### Results for density and volume per atom of crystals of space group Pa-3

The density and volume per atom of 19 crystals of space group Pa-3 were calculated with r2SCAN by means of GPAW 26.7.0. The values are reported in the table below. It should be borne in mind that the mean atomic mass is determined by the chemical formula alone and was not calculated.

```
crystal	mean atomic mass (u)	density (g/cm³)	volume per atom (Å³)
SnTe2	124.64	5.68	36.449
InAs	94.87	6.07	25.953
PtBi2	204.35	13.11	25.876
PtTe2	150.09	10.21	24.420
RhTe2	119.37	8.67	22.861
PtSb2	146.20	10.63	22.843
RuTe2	118.76	8.91	22.120
AlAs	50.95	3.99	21.211
GaAs	72.32	5.67	21.185
PdAs2	85.42	7.76	18.275
PtAs2	114.97	10.56	18.075
GeP2	44.86	4.21	17.715
CoSe2	72.29	7.35	16.334
NiS2	40.94	4.64	14.635
CoS2	41.02	4.81	14.162
CoP2	40.29	5.02	13.317
MgF2	20.77	3.43	10.057
MgH2	8.77	1.60	9.126
GeN2	33.55	6.53	8.526
```

A tendency is seen for the volume per atom to increase with the mean atomic mass: crystals with a higher mean atomic mass mostly show a larger volume per atom. Comparison of PtSb2 with InAs shows a departure from this pattern. The mean atomic mass of PtSb2 is higher (146.20 u compared with 94.87 u), whereas its volume per atom is smaller (22.843 Å³ compared with 25.953 Å³).

When one element is exchanged for its heavier homologue down the group, as in AlAs 21.211 Å³, GaAs 21.185 Å³, InAs 25.953 Å³, the volume per atom does not change in a single direction. Among the crystals listed, SnTe2 has the largest volume per atom, at 36.449 Å³, whereas the smallest volume per atom, 8.526 Å³, belongs to GeN2.